The table lists the volume per atom and Poisson's ratio of 9 crystals of three elements, as calculated at the SevenNet-l3i5 level with SevenNet.

| crystal | structure | volume per atom (Å³) | Poisson's ratio |
|---|---|---|---|
| TiCoSi4 | Amm2 | 13.326 | 0.39 |
| ZrNbO4 | R-3m | 11.060 | 0.37 |
| CoIrRu2 | I4/mmm | 13.444 | 0.36 |
| MnCoB2 | P2_1/m | 8.040 | 0.32 |
| Zr4NbN5 | R-3m | 12.024 | 0.30 |
| La4Te3N2 | Pnnm | 30.601 | 0.29 |
| AlBP2 | R3m | 15.553 | 0.29 |
| AlGa2Sb3 | I-4m2 | 29.747 | 0.27 |
| Sr5CdO6 | Pmmm | 16.948 | 0.26 |

Of all entries, TiCoSi4 has the highest Poisson's ratio and Sr5CdO6 the lowest, with 0.39 and 0.26 respectively. Where the volume per atom is larger, the Poisson's ratio is mostly lower. Not every pair fits. For TiCoSi4 the volume per atom is 13.326 Å³ and the Poisson's ratio is 0.39. For MnCoB2 they are 8.040 Å³ and 0.32. The Poisson's ratio of TiCoSi4 is higher, although its volume per atom is larger. For CoIrRu2 relative to Zr4NbN5, too, the tendency is not observed. With 13.444 Å³ against 12.024 Å³, the volume per atom of CoIrRu2 is larger, whereas its Poisson's ratio of 0.36 is higher than the value of 0.30 found for Zr4NbN5. Averaged over the 3 crystals that contain cobalt, the Poisson's ratio is 0.36. For the remaining crystals, the average is 0.30.